Calculated effective electron mass, mean nearest-neighbour distance and lattice parameter c of crystals of space group P-6

The following table gives calculated values for the effective electron mass, mean nearest-neighbour distance and lattice parameter c of 6 crystals of space group P-6. The calculations were carried out in the unnamed code with PBEsol.

| crystal | electron mass (mₑ) | mean nearest-neighbour distance (Å) | c (Å) |
|---|---|---|---|
| Ba3Na3Bi2P | 0.1 | 3.24 | 4.924 |
| Ge3Sn3N8 | 0.2 | 1.90 | 3.245 |
| Ba3Na3BiP2 | 0.2 | 3.16 | 4.774 |
| Hf3Si3N8 | 0.4 | 1.83 | 3.141 |
| Zr3Si3N8 | 0.5 | 1.83 | 3.146 |
| Sc3V3N8 | 1.8 | 1.82 | 3.282 |

There is a general tendency for the effective electron mass to be smaller where the mean nearest-neighbour distance is larger. For Zr3Si3N8 the mean nearest-neighbour distance is 1.83 Å and for Sc3V3N8 it is 1.82 Å, almost the same value. The effective electron mass, on the other hand, is 0.5 mₑ for Zr3Si3N8 and 1.8 mₑ for Sc3V3N8. Among these crystals, the effective electron mass is largest for Sc3V3N8 and smallest for Ba3Na3Bi2P, with values of 1.8 mₑ and 0.1 mₑ respectively.